**A table of Debye temperature, mean nearest-neighbour distance, formation energy and band gap for crystals that contain antimony**

Calculations with PBEsol in GPAW 26.7.0 provide the Debye temperature, mean nearest-neighbour distance, formation energy and band gap of the 13 crystals that contain antimony gathered in the table below. With PBEsol, the calculated band gaps usually fall below the measured values. It should be kept in mind that such calculations say nothing about whether every one of these crystals can be made. Some exist only on paper.

```
crystal	elastic Debye temperature (K)	mean nearest-neighbour distance (Å)	formation energy (eV/atom)	band gap (eV)
Cs2NbSbO6 (Fm-3m)	557.6	2.207	-1.888	1.38
SbO2 (fluorite)	422.4	2.268	-1.056	0.00
SnSbClO2 (Cmcm)	285.2	2.381	-1.303	1.39
Al3Sb2As (Imm2)	308.1	2.534	-0.209	0.98
NbFeSb (half-Heusler)	409.6	2.549	-0.424	0.53
Ga4Sb3As (P-43m)	267.3	2.559	-0.160	0.00
In3SbAsP (Cm)	236.8	2.605	-0.151	0.00
In4Sb3P (P-43m)	211.4	2.674	-0.089	0.00
Al3Sb2As (Cmcm)	253.1	2.695	-0.077	0.00
GaTlSb2 (P-4m2)	183.3	2.719	0.029	0.00
CdSnSb2 (I-42d)	185.0	2.796	0.002	0.00
NaLi2Sb (P6_3mc)	288.0	2.854	-0.542	0.80
Mg3Sb2 (P-3m1)	248.1	2.869	-0.381	0.21
```

The formation energy broadly moves against the Debye temperature, so that crystals whose Debye temperature is higher tend to have a formation energy that is lower. A departure from this tendency is seen for NbFeSb and SnSbClO2. Of the two, NbFeSb has the higher Debye temperature, 409.6 K compared with 285.2 K, whereas its formation energy, -0.424 eV/atom, is higher than the -1.303 eV/atom of SnSbClO2. Grouping the crystals shows a mean Debye temperature of 421.7 K for the 3 that contain oxygen, set against 259.1 K for all the others. Of the crystals listed, Cs2NbSbO6 has the highest Debye temperature, 557.6 K, and GaTlSb2 the lowest, at 183.3 K.